Films with (11-20) faces that contain carbon: minimum direct gap, electron affinity and ionisation energy from calculation

This table gathers minimum direct gap, electron affinity and ionisation energy for 8 films with (11-20) faces that contain carbon. All of them came from LDA calculations run in SIESTA 5.4.2. The structures used here had first been relaxed with PBEsol.

| crystal | crystal structure | film | minimum direct gap (eV) | electron affinity (eV) | ionisation energy (eV) |
|---|---|---|---|---|---|
| Si3SnC4(11-20) | P3m1 | 8.0 Å | 0.35 | 4.865 | 5.10 |
| Cs4CuRhC4(11-20) | P-3m1 | 11.2 Å | 0.98 | 0.897 | 1.87 |
| HfSiC2(11-20) | R3m | 8.2 Å | 0.79 | 3.142 | 3.84 |
| AlInTeC(11-20) | R3m | 7.7 Å | 1.08 | 3.944 | 4.93 |
| Al2TeC(11-20) | R3m | 10.8 Å | 0.55 | 4.068 | 4.59 |
| TiSiC2(11-20) | R3m | 9.5 Å | 0.91 | 3.501 | 4.22 |
| Si5Ge4C(11-20) | R3m | 3.8 Å | 0.69 | 4.558 | 5.15 |
| Si3Ge2C(11-20) | P3m1 | 3.6 Å | 0.72 | 4.486 | 5.02 |

Where the electron affinity was larger, the minimum direct gap was usually smaller. Not every pair followed this tendency. AlInTeC(11-20) had the larger electron affinity (3.944 eV against 3.142 eV for HfSiC2(11-20)), yet its minimum direct gap was larger: 1.08 eV against 0.79 eV. The minimum direct gap ranged from 0.35 eV for Si3SnC4(11-20) to 1.08 eV for AlInTeC(11-20).